# Work function and density of states near the Fermi level of films with (100) faces that contain nitrogen

All work function and density of states near the Fermi level values in the following table come from PBE calculations in CP2K. The table covers 13 films with (100) faces that contain nitrogen. The crystal structures come from an earlier relaxation with PBEsol.

```
crystal          crystal structure                     film  work function (eV)  DOS within 0.2 eV of the Fermi level (states/eV per atom)
Ti2N(100)                   rutile                    9.8 Å                 3.0                                                       1.03
HfTiN(100)                  Pmn2_1                    7.8 Å                 3.2                                                       0.82
TaNbN(100)                  P4/nmm                    6.2 Å                 3.7                                                       0.79
Hf2Mo2CN(100)                 Cmmm                   13.9 Å                 3.7                                                       0.69
TiRuMo2N2(100)                Imm2                    6.3 Å                 4.1                                                       0.65
YSc3InN5(100)                    –  10 Å, In at the surface                 5.0                                                       0.48
Nb4N3(100)                  I4/mmm                   10.9 Å                 3.2                                                       0.46
Nb4V2C3N3(100)                C2/m                    9.1 Å                 3.9                                                       0.45
Zr2Hf3TiN6(100)               C2/m                   14.2 Å                 3.1                                                       0.45
Nb3Si3As2N(100)                  –   10 Å, N at the surface                 4.5                                                       0.39
TiTa2Nb2N5(100)               C2/m                    3.5 Å                 3.4                                                       0.36
Ta2N3(100)                    Pnma                    8.2 Å                 4.8                                                       0.29
Zr5C2N3(100)                  C2/m                   14.6 Å                 2.6                                                       0.25
```

Sorting the table by density of states near the Fermi level does not bring the work function values into any recognizable order. No crystal in the table has a work function above that of YSc3InN5(100) (5.0 eV) or below that of Zr5C2N3(100) (2.6 eV).